# A computational survey of maximum gap near the Fermi level and maximum atomic spin moment in point defects in crystals that contain silicon

The table below summarises the maximum gap near the Fermi level and maximum atomic spin moment of 7 point defects in crystals that contain silicon. All values were obtained from PBE+D3(BJ) calculations performed in GPAW. The geometries used here were obtained from earlier relaxations with PBEsol.

```
crystal  crystal structure                                                                 defect  max. gap near the Fermi level (eV)  max. spin moment of an atom (μB)
Si3N4                I-43d                                            N vacancy, cell of 27 atoms                                1.88                              0.10
Ge2SiN4             P2_1/m                             Ge vacancy (site 2 of 2), cell of 27 atoms                                2.20                              0.33
SnSiO4                Cmmm  Si vacancy, +0.8% biaxial strain in the (001) plane, cell of 23 atoms                                2.20                              0.36
Si3GeO8               C2/m                                                                12.5% N                                2.69                              0.29
Si3SnO8                 C2                                             In-doped, cell of 24 atoms                                3.22                              0.10
Li2SiO3             Cmc2_1                                             In-doped, cell of 36 atoms                                4.00                              0.16
SiO2                  Ima2                                                                6.25% N                                4.96                              0.29
```

No clear relationship between the maximum atomic spin moment and the maximum gap near the Fermi level emerges from this table.